## Tungsten-doped crystals: distance to the site's neighbours, change in volume per atom and substitution energy

Listed in this table are 6 tungsten-doped crystals, together with their distance to the site's neighbours, change in volume per atom and substitution energy. All values were calculated with PET-OMat-S using UPET.

```
crystal	crystal structure	defect	mean distance to neighbours (Å)	change in volume (%)	substitution energy (eV)
ZrHfMo4	F-43m	W-doped, cell of 24 atoms	3.14	-1.3	1.45
Zr3Ta3Mo2Si4	Amm2	W-doped, cell of 24 atoms	3.05	-0.1	0.19
Cu2ZnSnSe4	I-42m	W-doped, cell of 32 atoms	2.43	-1.1	2.01
TiB2	P6/mmm	W-doped, cell of 24 atoms	2.39	-0.1	2.05
TaN	P6_3/mmc	W-doped, cell of 32 atoms	2.18	-0.4	1.38
TiMoN2	C2/m	W-doped, cell of 32 atoms	2.15	0.1	0.35
```

The change in volume per atom generally decreases as the distance to the site's neighbours increases. Where the distance to the site's neighbours is larger, the change in volume per atom is for the most part smaller. Compare W-doped Zr3Ta3Mo2Si4 and W-doped TaN: the distance to the site's neighbours is larger for W-doped Zr3Ta3Mo2Si4 (3.05 Å against 2.18 Å), whereas the change in volume per atom of W-doped Zr3Ta3Mo2Si4 is larger (-0.1 % against -0.4 %). This does not follow the tendency. The largest change in volume per atom in the table belongs to W-doped TiMoN2 (0.1 %). The smallest is that of W-doped ZrHfMo4 (-1.3 %).

The energies given here are for neutral defects and assume exchange of atoms with the pure elements.